### Lattice parameter a and density of selected crystals of space group I4/mmm that contain bismuth

For 10 crystals of space group I4/mmm that contain bismuth, the lattice parameter a and density given below were computed with CP2K 2026.2 at the PBEsol level. The mean atomic mass listed in the table is derived from the composition rather than from the calculations.

| crystal | a (Å) | mean atomic mass (u) | density (g/cm³) |
|---|---|---|---|
| Cs5Sr2Bi3 | 6.0302 | 146.67 | 4.77 |
| Rb5Sr2Bi3 | 5.9190 | 122.95 | 4.28 |
| K5Sr2Bi3 | 5.7987 | 99.77 | 3.78 |
| Na5Sr2Bi3 | 5.5131 | 91.71 | 4.28 |
| Sr4Bi2O | 5.0334 | 112.06 | 5.84 |
| SrMnBi2 | 4.5856 | 140.13 | 7.79 |
| Sr2Ti2Bi2OF2 | 4.0839 | 82.55 | 6.72 |
| Bi2TeO2 | 4.0229 | 115.51 | 9.25 |
| Bi2SeO2 | 3.9283 | 105.79 | 9.23 |
| Bi2SO2 | 3.8712 | 96.40 | 8.83 |

Of all entries, Cs5Sr2Bi3 shows the largest lattice parameter a, 6.0302 Å, whereas the lattice parameter a of Bi2SO2, 3.8712 Å, is the smallest. With some exceptions, the crystals with a higher density show a smaller lattice parameter a. A counterexample is given by Cs5Sr2Bi3 and K5Sr2Bi3. With a density of 4.77 g/cm³, Cs5Sr2Bi3 exceeds K5Sr2Bi3 (3.78 g/cm³) in this respect, but its lattice parameter a, 6.0302 Å, is larger than the 5.7987 Å found for K5Sr2Bi3. Crystals that contain oxygen, 5 in number, show a mean lattice parameter a of 4.1879 Å, whereas the others show a mean of 5.5693 Å.